Calculations with UPET 0.3.1 at the PET-OMAD-S level furnish the mean nearest-neighbour distance and density of the 21 crystals of space group R32 collected in the following table. The column giving the mean atomic mass is derived from the formula, not from the calculations.

```
crystal	mean nearest-neighbour distance (Å)	density (g/cm³)	mean atomic mass (u)
Au5Sb	2.89	16.928	184.44
Au5Sn	2.89	17.153	183.93
Nb3Al2W3	2.59	11.434	110.53
Ta3PC2	2.32	12.885	99.64
HgPbO3	2.21	10.450	91.16
SnPbBi2O6	2.13	8.418	83.99
Nb3Al2Mo3	2.58	8.107	77.57
Sr5Mg	3.99	2.780	77.07
Cu5Sn	2.59	9.309	72.74
KLiBi2O6	2.15	6.851	56.00
Mg5Pb	3.18	3.925	54.79
Mg5Au	3.01	4.469	53.08
BaAl2PbO6	2.02	7.307	49.45
Sc2ZrPbO6	2.05	6.361	48.43
AlInS3	2.45	4.060	47.60
LaIn2BO6	1.83	6.165	47.54
BaHfAl2O6	1.99	7.191	46.58
Mg5Ag	3.05	3.107	38.23
ScGaO3	1.99	5.075	32.54
AlGaO3	1.90	5.256	28.94
AlB2N3	1.52	2.672	15.10
```

At 17.153 g/cm³, the density of Au5Sn is the highest in the table, whereas that of AlB2N3, at 2.672 g/cm³, is the lowest. On the whole, crystals with a higher density also have a higher mean atomic mass, though the tendency is not without exceptions. Compare BaHfAl2O6 with Sr5Mg. With 7.191 g/cm³ against 2.780 g/cm³, BaHfAl2O6 has a higher density, yet its mean atomic mass of 46.58 u is lower than the 77.07 u of Sr5Mg. With a volume per atom of 46.029 Å³, against 10.755 Å³ for BaHfAl2O6, Sr5Mg is the less dense crystal, and this difference accounts for the result despite the heavier atoms of Sr5Mg. Another case of this kind concerns LaIn2BO6 and Mg5Pb. Although the density of LaIn2BO6 is higher (6.165 g/cm³, as opposed to 3.925 g/cm³ for Mg5Pb), its mean atomic mass is lower, namely 47.54 u against 54.79 u. Why should Mg5Pb be less dense than LaIn2BO6 when its atoms are heavier? The answer is the volume per atom, 23.181 Å³ for Mg5Pb as against 12.803 Å³, which more than offsets the greater mass. Those crystals that contain gold, 3 in number, average 12.850 g/cm³ in density, whereas the rest average 6.742 g/cm³.